**Hydrogen interstitials: density of states near the Fermi level and maximum shift of a host atom**

The table lists the density of states near the Fermi level and maximum shift of a host atom of 16 hydrogen interstitials, as calculated with PBEsol in the unnamed code.

| crystal | crystal structure | defect | DOS within 0.4 eV of the Fermi level (states/eV per atom) | max. shift of a host atom (Å) |
|---|---|---|---|---|
| La5Sn3 | P6_3/mcm | H interstitial, cell of 33 atoms | 1.064 | 0.02 |
| WN | wurtzite | H interstitial, cell of 37 atoms | 0.601 | 0.05 |
| TaMoN2 | P-3m1 | H interstitial, cell of 33 atoms | 0.371 | 0.07 |
| La3AlO | Pm-3m | H interstitial, cell of 41 atoms | 0.682 | 0.08 |
| LuFe2 | cubic Laves | H interstitial, cell of 25 atoms | 0.850 | 0.09 |
| Zr2Hf2TiN5 | R3m | H interstitial, cell of 41 atoms | 0.314 | 0.11 |
| HfTi5N6 | C2/m | H interstitial, cell of 25 atoms | 0.381 | 0.12 |
| AgAu3 | C2/m | H interstitial, cell of 37 atoms | 0.274 | 0.12 |
| HfTi4N5 | R-3m | H interstitial, cell of 41 atoms | 0.370 | 0.13 |
| ZrN | rock salt | H interstitial, cell of 33 atoms | 0.302 | 0.13 |
| Hf2Cu | I4/mmm | H interstitial, −0.8% biaxial strain in the (001) plane, cell of 28 atoms | 0.594 | 0.13 |
| Li | bcc | H interstitial, cell of 55 atoms | 0.465 | 0.33 |
| ThGeSe | I4/mmm | H interstitial, cell of 31 atoms | 0.221 | 0.40 |
| CaZnNiP2 | I-4m2 | H interstitial, cell of 26 atoms | 0.347 | 0.40 |
| SrZn2Sb2 | P-3m1 | H interstitial, cell of 31 atoms | 0.115 | 0.50 |
| Si5Ge5Pb2 | P3m1 | H interstitial, cell of 37 atoms | 0.151 | 0.57 |

Where the maximum shift of a host atom is larger, the density of states near the Fermi level is usually lower. This does not hold for the H interstitial in Li and the H interstitial in Zr2Hf2TiN5. The maximum shift of a host atom of the H interstitial in Li is larger, 0.33 Å against 0.11 Å, while its density of states near the Fermi level is higher, 0.465 states/eV per atom against 0.314 states/eV per atom.